### Listing of band gaps for crystals that contain tungsten

Runs with HSE06 in the unnamed plane-wave code give the band gaps of 9 crystals that contain tungsten shown below. All structures were relaxed with PBE before these calculations. The formula alone fixes the mean atomic mass, so no calculation enters that column.

| crystal | structure | mean atomic mass (u) | band gap (eV) |
|---|---|---|---|
| ZrGa2WO8 | Amm2 | 45.21 | 4.86 |
| MgWO4 | P2/c | 45.36 | 4.75 |
| ZrCo2WO8 | Amm2 | 43.41 | 2.79 |
| WMoO6 | P4/n | 46.97 | 1.57 |
| WMoO6 | P4/mmm | 46.97 | 1.15 |
| Nb4WCN4 | R3m | 62.35 | 0.00 |
| CrW2N3 | Cm | 76.95 | 0.00 |
| HfWO4 | C2/m | 71.05 | 0.00 |
| WMoO5 | I4mm | 51.40 | 0.00 |

Sorting by mean atomic mass roughly reverses the order by band gap: the higher the mean atomic mass, the smaller the band gap, on the whole. Compare ZrGa2WO8 with ZrCo2WO8: the mean atomic mass of ZrGa2WO8 is higher at 45.21 u (against 43.41 u), but its band gap of 4.86 eV is larger than the 2.79 eV of ZrCo2WO8.